## Calculated band gap and effective electron mass of crystals that contain copper

For 7 crystals that contain copper, the band gap and effective electron mass were calculated with revTPSS using VASP, and the results are given below. A prior relaxation with PBEsol provided the crystal structures for these calculations.

```
crystal    structure  band gap (eV)  electron mass (mₑ)
AlGaCu2O4      P-3m1            1.4               0.537
CsCu2Br3        Cmcm            2.0               0.327
CsCu2Cl3        Cmcm            2.1               0.420
CsCu2I3         Cmcm            2.4               0.271
CsCu2F3         Cmcm            1.1               1.469
CuPb2BrO2       R-3m            1.7               0.603
HfZnCu2S4        I-4            1.4               0.564
```

The largest effective electron mass in the table belongs to CsCu2F3 (1.469 mₑ), the smallest to CsCu2I3 (0.271 mₑ). Most crystals with a larger band gap show a smaller effective electron mass, although the pattern is not strict. Against this tendency, CuPb2BrO2 combines a larger band gap than AlGaCu2O4 (1.7 eV against 1.4 eV) with an effective electron mass that is larger (0.603 mₑ against 0.537 mₑ). Down one group, with everything else unchanged, the effective electron mass falls throughout: CsCu2F3 1.469 mₑ, CsCu2Cl3 0.420 mₑ, CsCu2Br3 0.327 mₑ, CsCu2I3 0.271 mₑ.